# Crystals of space group R3m: band gaps

For 10 crystals of space group R3m, band gaps were calculated with PBEsol, using FLEUR MaX-R8.1. The table gives the results. Before these calculations, all structures had been relaxed with PBE+D3(BJ). The formula alone gives the mean atomic mass. It is not an output of the calculations.

```
crystal    band gap (eV)  mean atomic mass (u)
GaTlTeSe             0.0                 120.2
InAuNF               0.0                  86.2
Ga2TeSe              0.2                  86.5
InSbTeSe2            0.2                 104.4
Mg2PBr               0.4                  39.9
InS                  0.6                  73.4
MoSe2                0.7                  84.6
Al2TeSe              0.9                  65.1
Mg2PI                1.1                  51.6
Al2SeS               1.2                  41.2
```

Band gap and mean atomic mass tend to move in opposite directions. A larger band gap usually comes with a lower mean atomic mass. The tendency does not always hold. For Al2TeSe, the band gap is larger than for Mg2PBr (0.9 eV against 0.4 eV), and still its mean atomic mass is higher (65.1 u against 39.9 u). Averaged over the 3 crystals that contain indium, the band gap comes to 0.3 eV. Over the others it comes to 0.6 eV.

Band gaps from PBEsol are usually smaller than measured ones.